For 6 crystals of space group Pm-3m that contain nitrogen, the net spin moment per atom and degree of spin polarisation near the Fermi level were calculated with PBEsol using GPAW 26.7.0 and are given below. The structures used had been relaxed beforehand with PBE. No calculation is involved in the mean atomic mass, which is given by the formula of each crystal.

<table>
<tr><th>crystal</th><th>mean atomic mass (u)</th><th>net moment per atom (μB)</th><th>degree of spin polarisation (%)</th></tr>
<tr><td>ZnFe3N</td><td>49.38</td><td>0.900</td><td>3.7</td></tr>
<tr><td>Mn3ZnN</td><td>48.84</td><td>0.795</td><td>18.8</td></tr>
<tr><td>Mn3GaN</td><td>49.71</td><td>0.578</td><td>29.5</td></tr>
<tr><td>ZnCo3N</td><td>51.24</td><td>0.572</td><td>34.4</td></tr>
<tr><td>VNi3N</td><td>48.21</td><td>0.518</td><td>21.5</td></tr>
<tr><td>Ni4N</td><td>49.76</td><td>0.317</td><td>54.1</td></tr>
</table>

A larger net spin moment per atom is in general accompanied by a lower degree of spin polarisation near the Fermi level. An exception is formed by Mn3GaN and VNi3N: Mn3GaN has the larger net spin moment per atom (0.578 μB against 0.518 μB), yet its degree of spin polarisation near the Fermi level is higher (29.5 % against 21.5 %). The largest net spin moment per atom in the table is found for ZnFe3N (0.900 μB), the smallest for Ni4N (0.317 μB). A mean net spin moment per atom of 0.756 μB is found for the 3 crystals that contain zinc. The others average 0.471 μB.